**The density of states near the Fermi level and mean nearest-neighbour distance of crystals of two elements, calculated**

Calculated values of density of states near the Fermi level and mean nearest-neighbour distance follow for 12 crystals of two elements. Method: LDA. Program: Quantum ESPRESSO 7.5. The column of mean atomic mass needs no calculation, only the formula.

```json
[
  {"crystal": "LaIr2 (cubic Laves)", "DOS within 0.2 eV of the Fermi level (states/eV per atom)": 0.5, "mean atomic mass (u)": 174.45, "mean nearest-neighbour distance (Å)": 2.8390},
  {"crystal": "TaAg3 (Cu3Au type)", "DOS within 0.2 eV of the Fermi level (states/eV per atom)": 1.8, "mean atomic mass (u)": 126.14, "mean nearest-neighbour distance (Å)": 2.8636},
  {"crystal": "TaMo2 (P-3m1)", "DOS within 0.2 eV of the Fermi level (states/eV per atom)": 0.5, "mean atomic mass (u)": 124.28, "mean nearest-neighbour distance (Å)": 2.7135},
  {"crystal": "In2Te3 (R-3m)", "DOS within 0.2 eV of the Fermi level (states/eV per atom)": 0.3, "mean atomic mass (u)": 122.49, "mean nearest-neighbour distance (Å)": 2.9172},
  {"crystal": "CuMo3 (Cu3Au type)", "DOS within 0.2 eV of the Fermi level (states/eV per atom)": 0.6, "mean atomic mass (u)": 87.85, "mean nearest-neighbour distance (Å)": 2.7027},
  {"crystal": "Ti3Au (Pm-3n)", "DOS within 0.2 eV of the Fermi level (states/eV per atom)": 0.9, "mean atomic mass (u)": 85.14, "mean nearest-neighbour distance (Å)": 2.5680},
  {"crystal": "TaO2 (rutile)", "DOS within 0.2 eV of the Fermi level (states/eV per atom)": 0.4, "mean atomic mass (u)": 70.98, "mean nearest-neighbour distance (Å)": 1.9968},
  {"crystal": "NbNi3 (I4/mmm)", "DOS within 0.2 eV of the Fermi level (states/eV per atom)": 0.4, "mean atomic mass (u)": 67.25, "mean nearest-neighbour distance (Å)": 2.5144},
  {"crystal": "TiGe2 (P6_222)", "DOS within 0.2 eV of the Fermi level (states/eV per atom)": 0.4, "mean atomic mass (u)": 64.38, "mean nearest-neighbour distance (Å)": 2.6336},
  {"crystal": "ZrSi (rock salt)", "DOS within 0.2 eV of the Fermi level (states/eV per atom)": 0.2, "mean atomic mass (u)": 59.65, "mean nearest-neighbour distance (Å)": 2.6496},
  {"crystal": "Al2Ru (antifluorite)", "DOS within 0.2 eV of the Fermi level (states/eV per atom)": 0.4, "mean atomic mass (u)": 51.68, "mean nearest-neighbour distance (Å)": 2.4978},
  {"crystal": "FeSi (P6/mmm)", "DOS within 0.2 eV of the Fermi level (states/eV per atom)": 0.8, "mean atomic mass (u)": 41.97, "mean nearest-neighbour distance (Å)": 2.3390}
]
```

A higher mean atomic mass tends to go with a larger mean nearest-neighbour distance, though not in every case. TaO2 goes against this. Its mean atomic mass is higher than that of ZrSi (70.98 u against 59.65 u), yet its mean nearest-neighbour distance is smaller (1.9968 Å against 2.6496 Å). Of the crystals listed, In2Te3 has the largest mean nearest-neighbour distance (2.9172 Å). The smallest belongs to TaO2 (1.9968 Å).